Crystals of the CsCl type, lattice parameters a from calculation

For 11 crystals of the CsCl type, lattice parameters a were computed at the PBEsol+D3(BJ) level using the unnamed code and are summarized in the table. Mean atomic mass is determined by the formula and was not computed.

| crystal | mean atomic mass (u) | a (Å) |
|---|---|---|
| NaCl | 29 | 3.381 |
| TiCo | 53 | 2.902 |
| PbTe | 167 | 3.840 |
| CaIn | 77 | 3.724 |
| RuAl | 64 | 2.949 |
| ZnNi | 62 | 2.792 |
| TiPd | 77 | 3.093 |
| TlCl | 120 | 3.707 |
| HfPd | 142 | 3.253 |
| TiNi | 53 | 2.932 |
| TlBr | 142 | 3.842 |

In most cases the mean atomic mass is higher where the lattice parameter a is larger. NaCl deviates from this trend: its lattice parameter a (3.381 Å) exceeds that of RuAl (2.949 Å), yet its mean atomic mass (29 u) is lower than that of RuAl (64 u). A second exception is CaIn against HfPd: the lattice parameter a of CaIn is larger (3.724 Å against 3.253 Å), yet its mean atomic mass is lower (77 u against 142 u). Averaged over the 3 crystals that contain titanium, the lattice parameter a is 2.976 Å. The other crystals average 3.436 Å. TlBr has the largest lattice parameter a in the table (3.842 Å), and ZnNi has the smallest lattice parameter a (2.792 Å).